Results for indium-doped crystals: distance to the site's neighbours and change in volume per atom

This table covers 15 indium-doped crystals. The distance to the site's neighbours and change in volume per atom shown for each were computed with PBEsol, and the runs were done in VASP.

| crystal | crystal structure | defect | mean distance to neighbours (Å) | change in volume (%) |
|---|---|---|---|---|
| SiGeO4 | C222_1 | In-doped, cell of 24 atoms | 2.0217 | 5.4 |
| MgMoN2 | P6_3/mmc | In-doped, cell of 32 atoms | 2.2147 | 2.6 |
| PbTe | rock salt | In-doped, cell of 32 atoms | 3.1624 | -0.7 |
| HfCdO3 | R3c | In-doped, cell of 30 atoms | 2.1641 | 1.0 |
| Ag3Au3Sn2 | P-6m2 | In-doped, cell of 24 atoms | 2.9441 | -0.4 |
| CdO | wurtzite | In-doped, −1% biaxial strain in the (0001) plane, cell of 36 atoms | 2.0848 | 0.1 |
| ScAlO3 | R3c | In-doped, cell of 40 atoms | 2.1259 | 3.9 |
| Ge2SiN4 | P2_1/m | In-doped, cell of 28 atoms | 2.0345 | 3.5 |
| ZnGeN2 | R3m | In-doped, cell of 28 atoms | 2.1563 | 1.7 |
| Mg2ZnCoO4 | Pmm2 | In-doped, cell of 32 atoms | 2.1618 | 3.2 |
| Cs2PtI6 | Fm-3m | In-doped, cell of 36 atoms | 2.9183 | 0.3 |
| MgCdS2 | R-3m | In-doped, cell of 28 atoms | 2.6932 | 0.7 |
| TiS2 | I4_1/amd | In-doped, cell of 24 atoms | 2.5945 | 3.7 |
| CdS | rock salt | In-doped, cell of 32 atoms | 2.6718 | 0.4 |
| AuPd2Sn2 | P3m1 | In-doped, cell of 30 atoms | 2.7150 | -0.3 |

The distance to the site's neighbours is largest for In-doped PbTe, with 3.1624 Å, and smallest for In-doped SiGeO4, with 2.0217 Å. On the whole, a larger change in volume per atom goes with a smaller distance to the site's neighbours, but not in every case. The trend does not hold for In-doped TiS2 and In-doped CdO. With 3.7 % against 0.1 %, In-doped TiS2 has the larger change in volume per atom, and still its distance to the site's neighbours, at 2.5945 Å, is larger than that of In-doped CdO, at 2.0848 Å.